# Crystals that contain oxygen and their calculated density, mean nearest-neighbour distance and band gap

The table below lists the density, mean nearest-neighbour distance and band gap of 11 crystals that contain oxygen, which we calculate with PBE+U in SIESTA 5.4.2.

```
crystal            density (g/cm³)  mean nearest-neighbour distance (Å)  band gap (eV)
BaHf2PbO6 (Pmm2)             8.956                                2.215            3.3
BaZr2PbO6 (Pmm2)             6.833                                2.211            3.2
TaNbH2O6 (R3)                6.720                                1.562            2.3
NiO (R-3m)                   6.544                                2.116            2.8
Ga2InCuO4 (P-6m2)            6.360                                2.011            0.0
Ba3Zr2SnO9 (Cmmm)            6.294                                2.280            3.1
TiRuO3 (R3c)                 6.175                                1.991            0.6
K2TaVO6 (Fm-3m)              5.564                                2.099            0.8
AlCuO2 (R-3m)                4.912                                1.906            1.9
NaGaO2 (R-3m)                4.784                                2.143            2.9
Li2PtP2O7 (Imma)             4.094                                1.668            0.9
```

Ba3Zr2SnO9 has the largest mean nearest-neighbour distance in the table, 2.280 Å, and TaNbH2O6 has the smallest, 1.562 Å. The table shows a general tendency for the mean nearest-neighbour distance to increase along with the band gap, although not in every case. TaNbH2O6 and Ga2InCuO4 go against this tendency: TaNbH2O6 has the larger band gap (2.3 eV against 0.0 eV), yet its mean nearest-neighbour distance is smaller (1.562 Å against 2.011 Å).

Calculations of this kind do not show whether all of these crystals can be made, and some of them exist only on paper.